# Young's modulus, formation energy and volume per atom of crystals that contain platinum

Below are the Young's modulus, formation energy and volume per atom of 10 crystals that contain platinum, all calculated in SevenNet 0.13.0 at the SevenNet-0 level.

| crystal | Young's modulus (GPa) | formation energy (eV/atom) | volume per atom (Å³) |
|---|---|---|---|
| Fe3Co4Pd4Pt (Pmm2) | 132.10 | 0.001 | 13.23 |
| Ni3Pd2PtIr2Si4 (Pm) | 83.14 | -0.612 | 13.27 |
| NiCu7Ag2Pt2 (Pmmm) | 113.07 | -0.012 | 13.33 |
| NbCo2Pt (P4/mmm) | 143.69 | -0.331 | 13.61 |
| MnFeCo2Pt4 (Pmm2) | 122.51 | -0.149 | 13.83 |
| Ni4PtSi10 (R-3m) | 50.77 | -0.391 | 13.87 |
| Cr2PtW (Ama2) | 115.78 | -0.096 | 14.03 |
| Pd4PtRuSi3 (Pm) | 64.61 | -0.612 | 14.49 |
| PtSi (Pnma) | 79.19 | -0.674 | 15.43 |
| Zn3Pt3Sn2 (Pm) | 50.38 | -0.438 | 18.99 |

In most pairs of crystals, the one with the higher Young's modulus has the smaller volume per atom. The trend fails for MnFeCo2Pt4 against Ni3Pd2PtIr2Si4. With the higher Young's modulus (122.51 GPa against 83.14 GPa), MnFeCo2Pt4 has the larger volume per atom (13.83 Å³ against 13.27 Å³).